Values of elastic constant C44, transverse speed of sound and longitudinal speed of sound for crystals of space group P4/mmm

Here you'll find 15 crystals of space group P4/mmm. For each, the elastic constant C44, transverse speed of sound and longitudinal speed of sound were calculated with MACE-MPA-0 in MACE.

```
crystal     C44 (GPa)  transverse speed of sound (km/s)  longitudinal speed of sound (km/s)
FeCoNi5Pd       131.2                             3.309                               6.100
CuRu            113.4                             2.396                               5.199
NbAlPb2O6        98.3                             3.341                               5.935
CdFeCo2          96.5                             2.792                               5.178
ZrVN2            82.0                             3.916                               7.448
TaVW2            72.8                             2.405                               5.091
Ba2LaTi3O8       71.2                             3.530                               6.339
Mn2Si5           69.5                             4.192                               7.582
KSn2BiO6         64.7                             3.244                               5.846
Al4CuIr          50.6                             3.014                               5.639
La2PN            40.5                             3.006                               5.183
InSb2BrO4        17.0                             2.317                               4.229
Sc2PI3           16.1                             2.326                               3.993
BaSrBi5Sb        14.1                             1.198                               2.611
BaYAu2O5         10.6                             1.768                               3.904
```

At 7.582 km/s, the longitudinal speed of sound of Mn2Si5 is the highest longitudinal speed of sound here. The lowest longitudinal speed of sound is that of BaSrBi5Sb, at 2.611 km/s. In most cases, the crystals with a higher transverse speed of sound also show a higher longitudinal speed of sound. CdFeCo2 and CuRu go against the trend. With 2.792 km/s against 2.396 km/s, CdFeCo2 has the higher transverse speed of sound, yet its longitudinal speed of sound of 5.178 km/s is lower than the 5.199 km/s of CuRu. The 3 crystals that contain barium have a mean longitudinal speed of sound of 4.285 km/s, the others one of 5.619 km/s. Whether every one of these crystals can be made is not something these calculations show. A few exist only on paper.